### Summary of calculated mean nearest-neighbour distance and surface energy in films with (11-20) faces

Here we summarize MACE-MPA-0 calculations in MACE 0.3.16 of the mean nearest-neighbour distance and surface energy for 11 films with (11-20) faces.

```
crystal	crystal structure	film	mean nearest-neighbour distance (Å)	surface energy (J/m²)
ScBN2(11-20)	P3m1	9.1 Å	1.61	-1.19
MgZnSeS(11-20)	P3m1	12.1 Å	2.40	0.30
Al2GaIn2As5(11-20)	R3m	8.3 Å	2.51	0.49
AlBSbAs(11-20)	R3m	3.8 Å	2.16	0.52
In3AsP2(11-20)	P3m1	6.3 Å	2.56	0.53
ScZnAlO4(11-20)	R3m	4.9 Å	1.87	0.59
InNiAg(11-20)	P3m1	8.9 Å	2.68	0.76
MnBi(11-20)	NiAs type	8.6 Å	2.85	0.81
SrMn2P2(11-20)	P-3m1	5.7 Å	2.42	1.04
Al3Rh(11-20)	P-6m2	5.8 Å	2.49	1.30
TiTaWC3(11-20)	P3m1	9.2 Å	2.11	2.65
```

We see no clear trend linking the surface energy to the mean nearest-neighbour distance in this set. The surface energy is highest for TiTaWC3(11-20), with 2.65 J/m², and lowest for ScBN2(11-20), with -1.19 J/m².